The table below lists the change in volume per atom and distance to the site's neighbours of 10 fluorine-doped crystals, calculated with PBE in VASP.

```
crystal   crystal structure                                                            defect  change in volume (%)  mean distance to neighbours (Å)
LaZnSbO              P4/nmm                                         F-doped, cell of 32 atoms                -0.761                             2.56
TaC                  I4/mmm  F-doped, −2% biaxial strain in the (001) plane, cell of 32 atoms                 1.044                             2.43
PbO2               P4_2/mnm                                         F-doped, cell of 24 atoms                 1.725                             2.38
BaZrO3               I4/mcm                                         F-doped, cell of 30 atoms                 0.609                             2.24
HfTiO4                I-4m2                                         F-doped, cell of 30 atoms                 0.917                             2.22
K2NbBiO6              Fm-3m                                         F-doped, cell of 30 atoms                 2.965                             2.21
YScTa2O8                 P2                                         F-doped, cell of 24 atoms                 0.927                             2.21
Cu2O                  Pn-3m                                         F-doped, cell of 24 atoms                 3.209                             2.04
ZnGaTlO4                R3m                                         F-doped, cell of 28 atoms                 1.872                             2.04
SiGeO4                 Cmmm                                         F-doped, cell of 24 atoms                 3.999                             2.03
```

For change in volume per atom, the extremes are F-doped SiGeO4 with 3.999 % and F-doped LaZnSbO with -0.761 %. Where the change in volume per atom is larger, the distance to the site's neighbours is in most cases smaller. This does not hold for F-doped TaC and F-doped BaZrO3. The change in volume per atom of F-doped TaC is larger (1.044 % against 0.609 %), while its distance to the site's neighbours is larger (2.43 Å against 2.24 Å).